For 11 point defects in crystals that contain silicon, the maximum shift of a host atom and density of states near the Fermi level are given in the following table. The values were obtained from calculations with PBEsol in VASP.

| crystal | crystal structure | defect | max. shift of a host atom (Å) | DOS within 0.4 eV of the Fermi level (states/eV per atom) |
|---|---|---|---|---|
| Ni3PdRu4Si4 | Pm | Ru vacancy (site 1 of 4), cell of 23 atoms | 0.236 | 0.70 |
| Ti3NbSi4 | Pmmm | Si vacancy (site 1 of 2), +1% biaxial strain in the (001) plane, cell of 31 atoms | 0.098 | 0.68 |
| YRu2Si2 | I4/mmm | Ru-on-Y antisite, cell of 25 atoms | 0.060 | 0.55 |
| TiIrSi2 | P2_1/m | Ir vacancy, cell of 31 atoms | 0.273 | 0.51 |
| Ta2CoNiSi2 | R3m | Co vacancy, cell of 23 atoms | 0.412 | 0.30 |
| CoNi2Si6 | P-3m1 | Ni-on-Si antisite (next to 1 Co and 3 Ni), cell of 36 atoms | 0.157 | 0.27 |
| NbWSi4 | Cmmm | Nb-on-W antisite, cell of 36 atoms | 0.020 | 0.27 |
| Ti3Al3Si2C4 | P3m1 | Si vacancy (site 2 of 2), cell of 47 atoms | 0.207 | 0.27 |
| WSi2 | I4/mmm | Si-on-W antisite, cell of 27 atoms | 0.043 | 0.23 |
| Si3C | P3m1 | O interstitial, cell of 37 atoms | 0.539 | 0.21 |
| CoNiSi4 | R-3m | Ni-on-Co antisite, cell of 24 atoms | 0.027 | 0.17 |

Of all crystals in the table, the O interstitial in Si3C has the largest maximum shift of a host atom, 0.539 Å, while the Nb-on-W antisite in NbWSi4 has the smallest maximum shift of a host atom, 0.020 Å. A clear link between density of states near the Fermi level and maximum shift of a host atom is not apparent in this set of crystals.